The table lists the effective hole mass and minimum direct gap of 13 crystals of space group Pm. We calculate all values with GLLB-SC in GPAW 26.7.0. The calculations use crystal structures that we relax beforehand with r2SCAN.

| crystal | hole mass (mₑ) | minimum direct gap (eV) |
|---|---|---|
| HfTi2SiO8 | 2.0 | 3.759 |
| Sn6Pb2Te2Se5S | 0.8 | 1.530 |
| Ga7BP8 | 0.3 | 1.753 |
| ZnCd3SeS3 | 0.4 | 2.304 |
| AlGaIn2N4 | 0.4 | 1.572 |
| ZrWO5 | 2.2 | 2.427 |
| Ta3VO10 | 3.6 | 2.968 |
| ZnCd3Se4 | 0.3 | 1.499 |
| ZnCd2HgS4 | 0.4 | 1.782 |
| Al2GaInP4 | 0.4 | 2.539 |
| HfSi4GeN8 | 1.5 | 5.018 |
| Cd6TeSe3S2 | 0.3 | 1.088 |
| ZnCd3S4 | 0.5 | 2.512 |

The minimum direct gap and the effective hole mass mostly rise together: a larger minimum direct gap usually comes with a larger effective hole mass. ZnCd3SeS3 does not follow this trend. Its minimum direct gap is larger than that of Sn6Pb2Te2Se5S (2.304 eV against 1.530 eV), but its effective hole mass is smaller (0.4 mₑ against 0.8 mₑ). Likewise, Al2GaInP4 does not follow the tendency when we compare it with ZrWO5. Its minimum direct gap is larger, 2.539 eV against 2.427 eV, but its effective hole mass is smaller, 0.4 mₑ against 2.2 mₑ. Calculations of this kind do not show whether all of these crystals can be made, and some of them exist only on paper.